Volume per atom, transverse speed of sound and Poisson's ratio across a set of crystals that contain germanium

Each row of the table is one of 10 crystals that contain germanium, and the columns give the volume per atom, transverse speed of sound and Poisson's ratio. These values were obtained by calculation with SevenNet-0 in SevenNet.

| crystal | structure | volume per atom (Å³) | transverse speed of sound (km/s) | Poisson's ratio |
|---|---|---|---|---|
| GeSn3F8 | C2 | 19.014 | 1.13 | 0.195 |
| Mn3CdGe2 | P6/mmm | 16.543 | 2.40 | 0.286 |
| NiGe2 | fluorite | 15.834 | 1.56 | 0.419 |
| Pd2SiGe | Pmn2_1 | 15.697 | 1.74 | 0.410 |
| PtRuSiGe | Pmn2_1 | 15.191 | 1.77 | 0.387 |
| HfCo2Si4Ge | Pm | 14.938 | 2.30 | 0.368 |
| VMo2Si5Ge | Cm | 13.697 | 3.23 | 0.347 |
| ZrHfGe2O8 | I-4m2 | 12.044 | 3.57 | 0.319 |
| MgGe2O5 | Cmcm | 11.030 | 3.85 | 0.313 |
| Mg2GeSnO6 | R3 | 10.901 | 3.74 | 0.293 |

A crystal with a higher transverse speed of sound will, more often than not, have a smaller volume per atom. Not every pair follows this rule. Mn3CdGe2 has a higher transverse speed of sound than Pd2SiGe (2.40 km/s against 1.74 km/s), yet its volume per atom is larger: 16.543 Å³ against 15.697 Å³. Scanning the volume per atom column, you will find the largest value for GeSn3F8, at 19.014 Å³, and the smallest for Mg2GeSnO6, at 10.901 Å³. The 3 crystals that contain oxygen have a mean volume per atom of 11.325 Å³. For the others the mean is 15.845 Å³.

We cannot tell from these calculations whether all of the crystals can be made. Some of them exist only on paper.